Films with (311) faces and their density of states near the Fermi level and surface energy

Below are 6 films with (311) faces. We calculated their density of states near the Fermi level and surface energy with PBEsol, using FLEUR.

```json
[
  {"crystal": "Ni(311)", "crystal structure": "fcc", "film": "11.5 Å", "DOS within 0.2 eV of the Fermi level (states/eV per atom)": 1.7, "surface energy (J/m²)": 2.757},
  {"crystal": "Al2Pt(311)", "crystal structure": "antifluorite", "film": "10.7 Å", "DOS within 0.2 eV of the Fermi level (states/eV per atom)": 0.5, "surface energy (J/m²)": 1.878},
  {"crystal": "Pd(311)", "crystal structure": "fcc", "film": "10.5 Å", "DOS within 0.2 eV of the Fermi level (states/eV per atom)": 2.1, "surface energy (J/m²)": 1.967},
  {"crystal": "Au(311)", "crystal structure": "fcc", "film": "8.6 Å", "DOS within 0.2 eV of the Fermi level (states/eV per atom)": 0.3, "surface energy (J/m²)": 1.209},
  {"crystal": "LaH2(311)", "crystal structure": "fluorite", "film": "10.1 Å", "DOS within 0.2 eV of the Fermi level (states/eV per atom)": 0.4, "surface energy (J/m²)": 1.347},
  {"crystal": "Co(311)", "crystal structure": "fcc", "film": "10.4 Å", "DOS within 0.2 eV of the Fermi level (states/eV per atom)": 1.1, "surface energy (J/m²)": 3.011}
]
```

As a rule, a higher density of states near the Fermi level comes with a higher surface energy. There may be exceptions. The trend is not strict. For Pd(311) the density of states near the Fermi level is 2.1 states/eV per atom, for Co(311) it is 1.1 states/eV per atom. So Pd(311) has the higher density of states near the Fermi level. But the surface energy of Pd(311) (1.967 J/m²) is lower than that of Co(311) (3.011 J/m²). Co(311) has the highest surface energy in the table, with 3.011 J/m². Au(311) has the lowest surface energy, with 1.209 J/m².